**A table of crystals of space group P3m1 that contain oxygen with their band gaps**

Below are 17 crystals of space group P3m1 that contain oxygen. Their band gaps come from r2SCAN calculations carried out in VASP 6.6.1. All structures were taken after a relaxation with PBEsol. The mean atomic mass was obtained from the chemical formula rather than from the calculations.

```
crystal,mean atomic mass (u),band gap (eV)
TiSnO,61,0.00
Hf2SiPbO8,60,1.72
W2SiGeO8,50,0.00
Si3CO8,19,5.70
TiSi3O8,22,4.75
Zn3CdO4,47,0.55
ScGa2InO6,40,2.59
Ni2TeO,65,0.00
ZrHfTiO6,46,2.29
Mg4HfGeO8,34,4.14
HfSi3O8,33,5.04
CaZnO2,34,2.08
LaYO3,55,4.52
Hf2WSiO8,58,0.00
ZrSi3O8,25,5.07
MgBeO2,16,5.33
InAgSO,68,0.00
```

Along TiSi3O8 4.75 eV, ZrSi3O8 5.07 eV, HfSi3O8 5.04 eV, where one element is replaced by the next in its group, the band gap follows no steady direction. Crystals with a higher mean atomic mass mostly have a smaller band gap. The tendency does not hold for LaYO3 and CaZnO2. Although LaYO3 has the higher mean atomic mass, 55 u compared with 34 u, its band gap of 4.52 eV is larger than the 2.08 eV of CaZnO2. A second case of this kind involves Hf2SiPbO8 and W2SiGeO8. Here Hf2SiPbO8 has the higher mean atomic mass (60 u versus 50 u), and still the band gap of Hf2SiPbO8, 1.72 eV, is larger than that of W2SiGeO8, 0.00 eV.